The table lists the maximum atomic spin moment, formation energy and mean nearest-neighbour distance of 8 crystals that contain gadolinium, all calculated with r2SCAN in the unnamed plane-wave code.

```
crystal            max. spin moment of an atom (μB)  formation energy (eV/atom)  mean nearest-neighbour distance (Å)
GdY3Ti4O12 (Pm)                               6.944                       -3.53                                2.067
Gd3GaO6 (Cm)                                  6.903                       -3.14                                2.073
Gd3YCu2O8 (Amm2)                              6.911                       -2.90                                2.119
GdY3Sc4O12 (Pm)                               6.915                       -3.85                                2.119
Gd3YSc4O12 (Pm)                               6.917                       -3.82                                2.124
Gd2SbO2 (I4/mmm)                              6.912                       -2.89                                2.510
Gd2BiO2 (I4/mmm)                              6.914                       -2.86                                2.525
NaGdInHg (P4/nmm)                             7.155                       -0.38                                3.177
```

Sorting the table by formation energy shows the mean nearest-neighbour distance increasing for the most part. A departure from this is found for GdY3Ti4O12 and GdY3Sc4O12. Although the formation energy of GdY3Ti4O12 is higher (-3.53 eV/atom versus -3.85 eV/atom), its mean nearest-neighbour distance is smaller (2.067 Å versus 2.119 Å).